### Formation energy, mean nearest-neighbour distance and density of crystals of space group Pmm2

For 19 crystals of space group Pmm2, the formation energy, mean nearest-neighbour distance and density were calculated at the rev-vdW-DF2 level using Quantum ESPRESSO. The results are collected in the following table.

| crystal | formation energy (eV/atom) | mean nearest-neighbour distance (Å) | density (g/cm³) |
|---|---|---|---|
| Si4GeC3 | 0.30 | 1.9696 | 3.335 |
| InB3As2N2 | 0.36 | 1.6709 | 4.618 |
| Al3Ga5N8 | −0.52 | 1.8974 | 5.170 |
| Nb2WMoS8 | −1.10 | 2.4438 | 5.452 |
| WMo3S8 | −1.02 | 2.4106 | 5.622 |
| ReMo3S8 | −0.89 | 2.4019 | 5.678 |
| V2ReWS8 | −0.97 | 2.3585 | 5.834 |
| Nb2ReWS8 | −1.06 | 2.4190 | 6.113 |
| NbReWMoS8 | −0.93 | 2.4113 | 6.308 |
| SiPbC2 | 0.83 | 1.9017 | 6.873 |
| ReW2MoS8 | −0.85 | 2.4047 | 7.001 |
| TiWMo2Te8 | −0.24 | 2.7454 | 7.740 |
| Ta3MoTe2Se6 | −0.62 | 2.6132 | 8.244 |
| TaSiC2 | 0.43 | 1.8230 | 8.342 |
| NbW2MoTe8 | −0.17 | 2.7479 | 8.439 |
| ReW2MoSe8 | −0.48 | 2.5297 | 8.633 |
| Pt3MoTe2Se6 | −0.10 | 2.5766 | 8.895 |
| NbReW2Te8 | −0.12 | 2.7384 | 8.924 |
| ReW2MoTe8 | −0.01 | 2.7255 | 9.020 |

The mean nearest-neighbour distance ranges from 1.6709 Å for InB3As2N2 to 2.7479 Å for NbW2MoTe8. As a rule, though not without exception, a crystal with a higher density also has a larger mean nearest-neighbour distance. An exception: TaSiC2 has a higher density than Nb2WMoS8 (8.342 g/cm³ and 5.452 g/cm³), but the mean nearest-neighbour distance of TaSiC2, 1.8230 Å, is smaller than that of Nb2WMoS8, 2.4438 Å. The density hardly separates Ta3MoTe2Se6 (8.244 g/cm³) from TaSiC2 (8.342 g/cm³). The mean nearest-neighbour distance does: 2.6132 Å against 1.8230 Å.